Calculated mean nearest-neighbour distance and surface energy of films that contain indium

For 14 films that contain indium, mean nearest-neighbour distance and surface energy were computed with SevenNet 0.13.0 at the SevenNet-l3i5 level and are collected below.

```json
[
  {"crystal": "In2Si2O7(110)", "crystal structure": "C2/m", "film": "10.5 Å", "mean nearest-neighbour distance (Å)": 1.736, "surface energy (J/m²)": 0.8},
  {"crystal": "InAgO2(10-10)", "crystal structure": "R-3m", "film": "3.9 Å", "mean nearest-neighbour distance (Å)": 2.045, "surface energy (J/m²)": 1.1},
  {"crystal": "ScInCdO4(11-20)", "crystal structure": "R3m", "film": "7.0 Å", "mean nearest-neighbour distance (Å)": 2.092, "surface energy (J/m²)": 0.9},
  {"crystal": "TaInS2O2(100)", "crystal structure": "Cmmm", "film": "10.1 Å", "mean nearest-neighbour distance (Å)": 2.134, "surface energy (J/m²)": 0.8},
  {"crystal": "In5AsN4(100)", "crystal structure": "Imm2", "film": "7.3 Å", "mean nearest-neighbour distance (Å)": 2.171, "surface energy (J/m²)": 0.8},
  {"crystal": "YScInN3(110)", "crystal structure": "I4mm", "film": "4.7 Å", "mean nearest-neighbour distance (Å)": 2.234, "surface energy (J/m²)": 0.7},
  {"crystal": "InN(001)", "crystal structure": "rock salt", "film": "16.3 Å", "mean nearest-neighbour distance (Å)": 2.327, "surface energy (J/m²)": 0.6},
  {"crystal": "AlGaInP3(110)", "crystal structure": "C222_1", "film": "5.3 Å", "mean nearest-neighbour distance (Å)": 2.396, "surface energy (J/m²)": 0.8},
  {"crystal": "AlGaIn2P4(010)", "crystal structure": "Cm", "film": "10.1 Å", "mean nearest-neighbour distance (Å)": 2.415, "surface energy (J/m²)": 0.7},
  {"crystal": "Al3In2As3P2(11-20)", "crystal structure": "R3m", "film": "6.2 Å", "mean nearest-neighbour distance (Å)": 2.453, "surface energy (J/m²)": 0.6},
  {"crystal": "Al2In3As3P2(010)", "crystal structure": "Cm", "film": "8.3 Å", "mean nearest-neighbour distance (Å)": 2.464, "surface energy (J/m²)": 0.6},
  {"crystal": "In4SeS5(100)", "crystal structure": "C2", "film": "9.7 Å", "mean nearest-neighbour distance (Å)": 2.509, "surface energy (J/m²)": 0.2},
  {"crystal": "InP(110)", "crystal structure": "zinc blende", "film": "10.5 Å", "mean nearest-neighbour distance (Å)": 2.559, "surface energy (J/m²)": 0.6},
  {"crystal": "InAs(110)", "crystal structure": "zinc blende", "film": "19.6 Å", "mean nearest-neighbour distance (Å)": 2.672, "surface energy (J/m²)": 0.4}
]
```

Among all entries, InAs(110) has the largest mean nearest-neighbour distance at 2.672 Å, while In2Si2O7(110) has the smallest at 1.736 Å. Crystals with a higher surface energy tend to have a smaller mean nearest-neighbour distance. This does not hold for ScInCdO4(11-20) and In2Si2O7(110): ScInCdO4(11-20) has the higher surface energy (0.9 J/m² against 0.8 J/m²), but its mean nearest-neighbour distance is larger (2.092 Å against 1.736 Å).